Calculated values of the band gap, bulk modulus and formation energy are reported here for 6 crystals that contain selenium. All calculations were carried out in GPAW at the PBEsol level. Calculated with PBEsol, band gaps usually come out smaller than measured ones.

```
crystal,structure,band gap (eV),bulk modulus (GPa),formation energy (eV/atom)
Ba3GeSe4,P4/mmm,1.2,42.5,-1.47
MgPbSe2,R-3m,0.6,59.4,-0.86
RuTeSe,Pmn2_1,0.5,134.2,-0.40
Li3TlSe3,Pm-3m,0.0,40.4,-0.70
CdHg3Te3Se,Pmm2,0.0,43.4,-0.24
Ta2SeC,Imm2,0.0,229.3,-0.42
```

Where the band gap is larger, the formation energy is mostly lower. This tendency is not followed by RuTeSe and Li3TlSe3. Although RuTeSe has the larger band gap (0.5 eV, compared with 0.0 eV for Li3TlSe3), its formation energy of -0.40 eV/atom is higher than the -0.70 eV/atom of Li3TlSe3.